Calculated bulk modulus and mean nearest-neighbour distance of crystals of three elements

This table collects the bulk modulus and mean nearest-neighbour distance of 9 crystals of three elements. The values come from PBEsol calculations carried out in VASP 6.6.1.

```
crystal          structure  bulk modulus (GPa)  mean nearest-neighbour distance (Å)
Y3TiN4               Pm-3m               189.9                                2.354
YTaO4             I4_1/amd               137.1                                1.919
Zn2CdTe3            P6_3mc                46.5                                2.660
LiCdAs        half-Heusler                52.9                                2.702
RbCdBr3   cubic perovskite                29.6                                2.956
La2MnGa6             Fm-3m                81.9                                2.645
MgBi2O6            P-42_1m               123.4                                2.074
Y4Cd3Hg              Im-3m                66.6                                3.188
MoSiN2              P4/mmm               264.1                                2.122
```

Where the mean nearest-neighbour distance is larger, the bulk modulus is mostly lower. Y3TiN4 and MgBi2O6 depart from this. Y3TiN4 has the larger mean nearest-neighbour distance (2.354 Å against 2.074 Å), yet its bulk modulus is higher (189.9 GPa against 123.4 GPa). Likewise, the mean nearest-neighbour distance of Y4Cd3Hg is larger than that of Zn2CdTe3 (3.188 Å against 2.660 Å), but its bulk modulus, at 66.6 GPa, is higher than that of Zn2CdTe3 (46.5 GPa).